The following table holds calculated Fermi velocity and mean nearest-neighbour distance for 10 elemental crystals. We run all calculations with PBE+SOC in SIESTA.

```
crystal  structure  mean Fermi velocity (×10⁵ m/s)  mean nearest-neighbour distance (Å)
Sc             fcc                            2.54                                 3.27
Mg             fcc                           11.55                                 3.19
Sb           Pm-3m                           15.16                                 3.12
Mo             fcc                            5.25                                 2.84
Pd             fcc                            2.66                                 2.78
Mo             hcp                            4.94                                 2.77
Mo             bcc                            7.78                                 2.74
Rh             fcc                            5.61                                 2.71
Cu             fcc                           11.27                                 2.56
Mn             fcc                            3.93                                 2.48
```

Across the table, Fermi velocity and mean nearest-neighbour distance vary without a clear pattern between them. The table places Sb at one end of the Fermi velocity range, with 15.16 ×10⁵ m/s, and Sc at the other, with 2.54 ×10⁵ m/s.